**Calculated volume per atom and band gap for crystals of space group P2 that contain tin**

Here are 15 crystals of space group P2 that contain tin. For each I give the volume per atom and band gap as I calculated them at the PBEsol level with the unnamed plane-wave code.

```json
[
  {"crystal": "Si3SnO8", "volume per atom (Å³)": 8.70, "band gap (eV)": 3.745},
  {"crystal": "HfSiSnO6", "volume per atom (Å³)": 19.99, "band gap (eV)": 3.476},
  {"crystal": "TiSi3Sn2O12", "volume per atom (Å³)": 15.10, "band gap (eV)": 3.394},
  {"crystal": "HfSiSn2O8", "volume per atom (Å³)": 10.88, "band gap (eV)": 2.446},
  {"crystal": "HfSn3O8", "volume per atom (Å³)": 12.00, "band gap (eV)": 2.243},
  {"crystal": "SiGeSn2O8", "volume per atom (Å³)": 10.10, "band gap (eV)": 2.038},
  {"crystal": "SnCO4", "volume per atom (Å³)": 10.64, "band gap (eV)": 1.780},
  {"crystal": "SiSn3O8", "volume per atom (Å³)": 10.79, "band gap (eV)": 1.647},
  {"crystal": "Cu5Au5Sn2", "volume per atom (Å³)": 15.51, "band gap (eV)": 0.000},
  {"crystal": "GeSn7Sb4", "volume per atom (Å³)": 26.63, "band gap (eV)": 0.000},
  {"crystal": "Sn2Pb", "volume per atom (Å³)": 28.36, "band gap (eV)": 0.000},
  {"crystal": "Ge7SnSb4", "volume per atom (Å³)": 22.34, "band gap (eV)": 0.000},
  {"crystal": "InSn2", "volume per atom (Å³)": 26.69, "band gap (eV)": 0.000},
  {"crystal": "Sn2Sb", "volume per atom (Å³)": 27.31, "band gap (eV)": 0.000},
  {"crystal": "Ge5Sn3Sb4", "volume per atom (Å³)": 23.78, "band gap (eV)": 0.000}
]
```

For the 8 crystals that contain oxygen I get a mean band gap of 2.596 eV, against 0.000 eV for all the others. There is a loose tendency for crystals with a larger band gap to have a smaller volume per atom. An exception I noticed is HfSiSnO6: its band gap of 3.476 eV is above the 1.780 eV of SnCO4, but its volume per atom, 19.99 Å³, is larger than the 10.64 Å³ I get for SnCO4.

Calculations of this kind do not tell us whether all of these crystals can actually be made, and some of them exist only on paper.